In a series of Quantum ESPRESSO 7.5 calculations with PBEsol, the mean nearest-neighbour distance and net spin moment per atom were determined for 10 films with (11-20) faces, and the table summarizes the outcome.

\begin{tabular}{lrrrr}
\hline
crystal & crystal structure & film & mean nearest-neighbour distance (Å) & net moment per atom (μB) \\
\hline
CoPtO2(11-20) & R-3m & 4.2 Å & 1.865 & 0.32 \\
NbVN2(11-20) & P-6m2 & 7.1 Å & 2.017 & 0.18 \\
MgNiO2(11-20) & R-3m & 8.9 Å & 2.020 & 0.42 \\
TaVN2(11-20) & P-6m2 & 7.1 Å & 2.022 & 0.18 \\
NiCu(11-20) & R-3m & 3.7 Å & 2.365 & 0.24 \\
MnHgSeS(11-20) & P3m1 & 4.1 Å & 2.375 & 1.25 \\
FeCo2(11-20) & P-3m1 & 6.2 Å & 2.379 & 2.07 \\
CoPd(11-20) & WC type & 9.3 Å & 2.436 & 1.12 \\
FePd(11-20) & R-3m & 9.3 Å & 2.543 & 1.63 \\
FePt(11-20) & R-3m & 9.4 Å & 2.569 & 1.64 \\
\hline
\end{tabular}

A general tendency emerges from the data, in that a larger mean nearest-neighbour distance is usually found in crystals with a larger net spin moment per atom. One pair that departs from this trend is CoPtO2(11-20) and TaVN2(11-20). Although the net spin moment per atom of CoPtO2(11-20) is larger (0.32 μB compared with 0.18 μB), its mean nearest-neighbour distance of 1.865 Å is smaller than the 2.022 Å found for TaVN2(11-20). Splitting the table into the 3 crystals that contain iron and the rest, we obtain mean net spin moment per atom values of 1.78 μB and 0.53 μB, respectively.